Here we have 14 films with (11-20) faces. Their ionisation energy, electron affinity and minimum direct gap were computed with HSE06@PBE, using GPAW. The geometries come from an earlier relaxation with PBE.

```json
[
  {"crystal": "CaCN2(11-20)", "crystal structure": "R-3m", "film": "5.6 Å", "ionisation energy (eV)": 4.92, "electron affinity (eV)": 1.4, "minimum direct gap (eV)": 3.8},
  {"crystal": "GaAlP2(11-20)", "crystal structure": "P3m1", "film": "3.9 Å", "ionisation energy (eV)": 6.37, "electron affinity (eV)": 3.5, "minimum direct gap (eV)": 3.0},
  {"crystal": "AlInAsP(11-20)", "crystal structure": "P3m1", "film": "4.1 Å", "ionisation energy (eV)": 6.06, "electron affinity (eV)": 3.4, "minimum direct gap (eV)": 2.8},
  {"crystal": "GaAl3N4(11-20)", "crystal structure": "P3m1", "film": "4.7 Å", "ionisation energy (eV)": 6.27, "electron affinity (eV)": 3.3, "minimum direct gap (eV)": 2.9},
  {"crystal": "Zn6Cd2TeS7(11-20)", "crystal structure": "–", "film": "8 Å, Te at the surface", "ionisation energy (eV)": 6.67, "electron affinity (eV)": 3.5, "minimum direct gap (eV)": 3.2},
  {"crystal": "Pb2SeS(11-20)", "crystal structure": "R-3m", "film": "8.6 Å", "ionisation energy (eV)": 5.15, "electron affinity (eV)": 3.3, "minimum direct gap (eV)": 1.9},
  {"crystal": "K4ZnP2(11-20)", "crystal structure": "R-3m", "film": "8.5 Å", "ionisation energy (eV)": 3.21, "electron affinity (eV)": 2.3, "minimum direct gap (eV)": 0.9},
  {"crystal": "Ca2NCl(11-20)", "crystal structure": "P-3m1", "film": "5.4 Å", "ionisation energy (eV)": 3.29, "electron affinity (eV)": 2.0, "minimum direct gap (eV)": 1.3},
  {"crystal": "AlInAs2(11-20)", "crystal structure": "R3m", "film": "4.2 Å", "ionisation energy (eV)": 5.77, "electron affinity (eV)": 3.4, "minimum direct gap (eV)": 2.5},
  {"crystal": "SnPb2SeS2(11-20)", "crystal structure": "P3m1", "film": "6.4 Å", "ionisation energy (eV)": 4.64, "electron affinity (eV)": 3.8, "minimum direct gap (eV)": 1.1},
  {"crystal": "Al2O3(11-20)", "crystal structure": "R3m", "film": "7.6 Å", "ionisation energy (eV)": 8.05, "electron affinity (eV)": 3.2, "minimum direct gap (eV)": 5.0},
  {"crystal": "Al2Ga3Sb5(11-20)", "crystal structure": "–", "film": "9 Å, Sb at the surface", "ionisation energy (eV)": 4.94, "electron affinity (eV)": 3.7, "minimum direct gap (eV)": 1.5},
  {"crystal": "YAlO3(11-20)", "crystal structure": "R-3c", "film": "8.0 Å", "ionisation energy (eV)": 7.66, "electron affinity (eV)": 2.1, "minimum direct gap (eV)": 5.5},
  {"crystal": "KNaY2F8(11-20)", "crystal structure": "–", "film": "8 Å, Na at the surface", "ionisation energy (eV)": 9.75, "electron affinity (eV)": 1.2, "minimum direct gap (eV)": 8.6}
]
```

The ionisation energy and the minimum direct gap move in the same direction for most of these crystals, with a higher ionisation energy generally meaning a larger minimum direct gap. The tendency does not hold for AlInAsP(11-20) and CaCN2(11-20). The ionisation energy is 6.06 eV for AlInAsP(11-20) and 4.92 eV for CaCN2(11-20), while the minimum direct gap is 2.8 eV and 3.8 eV respectively, so the minimum direct gap of AlInAsP(11-20) is smaller.